Below are the maximum atomic spin moment and maximum gap near the Fermi level of 12 point defects in crystals that contain oxygen. All values come from calculations with AM05 in Quantum ESPRESSO. All crystal structures had first been relaxed with PBEsol, and the calculations start from these.

```
crystal	crystal structure	defect	max. spin moment of an atom (μB)	max. gap near the Fermi level (eV)
TaAlO4	Cmmm	W-doped, cell of 24 atoms	0.3	1.08
Ba2SrTi3O9	Amm2	11.1% N	0.6	1.10
TiO2	I4_1/amd	25% V, +0.75% biaxial strain in the (001) plane	0.6	1.63
ScIn3O6	R3	16.7% Cd	0.2	1.88
Ba2MgB2O6	R-3m	25% Si	0.1	2.08
Na3SbO3	I-43m	Sb vacancy, cell of 27 atoms	0.7	2.52
TiSiO4	F-43m	Bi-doped, cell of 24 atoms	0.2	3.03
ZrHfO4	P-4m2	25% Bi	0.1	3.19
Al2O3	R-3c	Ge-doped, cell of 40 atoms	0.2	3.60
ZrHfSi2O8	I-4	Cl-doped, cell of 24 atoms	0.3	3.94
CsBe2BO3F2	R32	Cs interstitial, cell of 37 atoms	0.1	4.38
LuYO2F2	R3m	Se-doped, cell of 24 atoms	0.6	4.40
```

Comparing the maximum gap near the Fermi level with the maximum atomic spin moment, no clear pattern appears in these data.